## Computed mean nearest-neighbour distance and surface energy of selected films that contain magnesium

The mean nearest-neighbour distance and surface energy of 11 films that contain magnesium are given in the table below. None of these values is measured: each was calculated with PET-MAD-S 1.6+D3(BJ) in UPET 0.3.1.

| crystal | crystal structure | film | mean nearest-neighbour distance (Å) | surface energy (J/m²) |
|---|---|---|---|---|
| MgCd2O3(11-20) | P3m1 | 5.2 Å | 2.0061 | 1.19 |
| Sr4MgZnN4(100) | Cmmm | 8.1 Å | 2.1547 | 0.68 |
| MgZn3Hg2O6(100) | C2 | 15.2 Å | 1.9699 | 0.88 |
| MgZn4SeS4(11-20) | R3m | 3.9 Å | 2.2744 | 0.54 |
| MgAl2C2(10-11) | P-3m1 | 7.9 Å | 2.0718 | 1.83 |
| Mg2SiSnN4(100) | I-4 | 7.1 Å | 1.8480 | 3.38 |
| MgNb2S4(001) | Pnnm | 6.7 Å | 2.4009 | 1.77 |
| Mg6Te5Se(10-10) | P-3m1 | 3.6 Å | 2.6460 | 0.58 |
| MgTa2O6(010) | Pmn2_1 | 11.0 Å | 1.8912 | 1.50 |
| SrMg2Bi2(11-20) | P-3m1 | 4.8 Å | 2.9436 | 0.65 |
| Mg2HgTe2Se(100) | Imm2 | 6.7 Å | 2.6683 | 0.45 |

SrMg2Bi2(11-20) comes out with the largest mean nearest-neighbour distance in the table, 2.9436 Å, whilst Mg2SiSnN4(100) has the smallest mean nearest-neighbour distance, 1.8480 Å. On the whole, crystals with a higher surface energy have a smaller mean nearest-neighbour distance, although the pattern is not perfect. MgNb2S4(001) and MgZn3Hg2O6(100) are a case where the tendency fails, since MgNb2S4(001) has the higher surface energy (1.77 J/m² compared with 0.88 J/m²) but a mean nearest-neighbour distance that is larger (2.4009 Å compared with 1.9699 Å).